Listed below are 9 crystals of space group P-3m1 that contain oxygen together with their mean nearest-neighbour distance and band gap. Each value is the result of a PBEsol calculation performed in GPAW.

```
crystal     mean nearest-neighbour distance (Å)  band gap (eV)
BaZrP2O8                                   1.70           3.97
ZrSiO4                                     1.75           4.20
ScAlCu2O4                                  1.89           1.85
CsVMo2O8                                   1.90           0.00
ZnIn2SnO4                                  2.06           0.00
Sr3Sc2TiO9                                 2.15           0.00
Mn2FeO3                                    2.15           0.00
Ce2TiO6                                    2.16           1.11
Cs2SrSiO4                                  2.38           0.00
```

As a rule, the crystals whose band gap is larger are those whose mean nearest-neighbour distance is smaller. The tendency is not without exceptions. The tendency does not hold for Ce2TiO6 and CsVMo2O8: with 1.11 eV the band gap of Ce2TiO6 is larger than the 0.00 eV of CsVMo2O8, while the mean nearest-neighbour distance of Ce2TiO6, 2.16 Å, is larger than that of CsVMo2O8, 1.90 Å. At the two ends of the range in mean nearest-neighbour distance are BaZrP2O8, with 1.70 Å, and Cs2SrSiO4, with 2.38 Å.

Band gaps calculated with PBEsol are usually smaller than measured ones.